## Calculated mean nearest-neighbour distance, formation energy and density for crystals that contain mercury

We calculated the mean nearest-neighbour distance, formation energy and density of 12 crystals that contain mercury with PET-OMAD-S in UPET, and the table collects the results. The mean atomic mass is not a result of the calculations. It follows from the formula.

```
crystal       structure  mean nearest-neighbour distance (Å)  mean atomic mass (u)  formation energy (eV/atom)  density (g/cm³)
Li2HgSiSe4         Aem2                                 2.38                 69.80                     -0.7097             4.85
HgP4             P2_1/c                                 2.25                 64.90                      0.0417             5.20
ZnIn4HgS8         F-43m                                 2.49                 70.12                     -0.5799             5.27
In2HgS4          spinel                                 2.56                 79.78                     -0.5143             5.77
ZnCd2HgSe2S2       Aem2                                 2.47                 89.11                     -0.5180             5.92
CdHgTeS            P3m1                                 2.61                118.16                     -0.3051             6.65
Zn3Hg3Te5Se        P3m1                                 2.66                126.24                     -0.2575             6.93
Zn2Hg2TeSe3          Pm                                 2.52                112.06                     -0.3649             6.94
HgTe5              Pmna                                 2.99                139.77                      0.0950             7.49
NaHg               Cmcm                                 3.06                111.79                     -0.2454             7.56
NaHg          CsCl type                                 3.16                111.79                     -0.2254             7.61
CaHg2Bi2          P-3m1                                 3.00                171.84                     -0.3104             9.68
```

The mean nearest-neighbour distance ranges from 2.25 Å for HgP4 to 3.16 Å for NaHg (CsCl type). Comparing any two crystals, the one with the higher density usually has the larger mean nearest-neighbour distance too. For Zn2Hg2TeSe3 and CdHgTeS, the density is 6.94 g/cm³ and 6.65 g/cm³, and the mean nearest-neighbour distance is 2.52 Å and 2.61 Å. Here the crystal with the higher density has the smaller mean nearest-neighbour distance, against the tendency.